The minimum direct gap, electron affinity and ionisation energy were calculated for 15 films with (100) faces. The method is HSE06@PBE. The program is GPAW. The structures come from an earlier relaxation with PBE.

```
crystal          crystal structure                     film  minimum direct gap (eV)  electron affinity (eV)  ionisation energy (eV)
SiO2(100)                   rutile                    6.3 Å                      6.5                   3.623                   10.09
LaClO(100)                  P4/nmm                   10.3 Å                      6.2                   0.621                    6.71
Al2O3(100)                       –  12 Å, Al at the surface                      6.2                   2.243                    8.29
ZrO2(100)                 P4_2/mnm                    4.9 Å                      6.1                   2.775                    8.81
AlGaO3(100)                   C2/m                   17.9 Å                      4.9                   3.634                    8.44
CdSO4(100)                  Pmn2_1                    9.9 Å                      4.9                   4.419                    8.98
Sr2MgB2O6(100)                C2/m                    4.0 Å                      4.1                   1.291                    5.39
LiAg3Cl4(100)                 C2/m                   12.8 Å                      3.1                   4.076                    7.16
Al2Ga3As5(100)                Imm2                    4.1 Å                      2.4                   3.437                    5.82
AlGaS3(100)                   C2/m                    7.6 Å                      2.3                   4.397                    6.72
Cd3Te2S(100)                 I-4m2                    4.5 Å                      2.3                   3.489                    5.81
ZnCd2Se3(100)                I-4m2                    6.4 Å                      2.3                   3.915                    6.21
InAlN2(100)                 Pna2_1                    8.6 Å                      2.1                   4.103                    6.12
Cd3TeSeS(100)                 Imm2                    6.6 Å                      1.9                   3.968                    5.87
Al6Sb2AsP3(100)                 C2                   18.4 Å                      1.4                   4.201                    5.57
```

The largest value of the ionisation energy is 10.09 eV, for SiO2(100). The smallest is 5.39 eV, for Sr2MgB2O6(100). The minimum direct gap and the ionisation energy tend to rise together. A larger minimum direct gap mostly goes with a higher ionisation energy. Compare Sr2MgB2O6(100) and InAlN2(100). Sr2MgB2O6(100) has a larger minimum direct gap, 4.1 eV against 2.1 eV. Yet its ionisation energy is lower, 5.39 eV against 6.12 eV. LaClO(100) and AlGaO3(100) are another exception. LaClO(100) has the larger minimum direct gap (6.2 eV against 4.9 eV), but its ionisation energy is lower: 6.71 eV against 8.44 eV. LaClO(100) and ZrO2(100) are close in minimum direct gap (6.2 eV and 6.1 eV). They are far apart in ionisation energy (6.71 eV and 8.81 eV).